## Results for crystals of four elements: volume per atom and band gap

The table lists the volume per atom and band gap of 10 crystals of four elements, which we calculate with PBE+D3 in CP2K. The column of mean atomic masses needs no calculation, since the formula fixes it. Band gaps calculated with PBE+D3 usually come out smaller than measured band gaps.

```
crystal       structure  volume per atom (Å³)  band gap (eV)  mean atomic mass (u)
CaAlSiH            P3m1                 17.08            0.4                  24.0
SiGeSn2O8            P1                 17.90            2.4                  38.8
Al2SbP2N          I-4m2                 18.44            0.0                  41.9
Si2GeSnS8          Pmmm                 19.77            0.0                  42.0
MgZnSn2O6            R3                 11.84            1.7                  42.3
LiGaSeS            P2/m                 17.79            0.8                  46.9
GaIn2AsP2          Imm2                 25.18            0.2                  72.7
MgCdTeSe     I2_12_12_1                 30.88            1.2                  85.8
Ga3InSb2As2        Cmm2                 28.00            0.0                  89.7
Cu2HgSiTe4        I-42m                 28.09            0.0                 108.3
```

The volume per atom ranges from 11.84 Å³ for MgZnSn2O6 to 30.88 Å³ for MgCdTeSe. In most cases, a higher mean atomic mass goes with a larger volume per atom. MgZnSn2O6 and SiGeSn2O8 go against this tendency: MgZnSn2O6 has the higher mean atomic mass (42.3 u against 38.8 u), yet its volume per atom is smaller, 11.84 Å³ against 17.90 Å³. A close match in mean atomic mass (42.0 u for Si2GeSnS8, 42.3 u for MgZnSn2O6) does not carry over to the volume per atom, which is 19.77 Å³ for Si2GeSnS8 and 11.84 Å³ for MgZnSn2O6.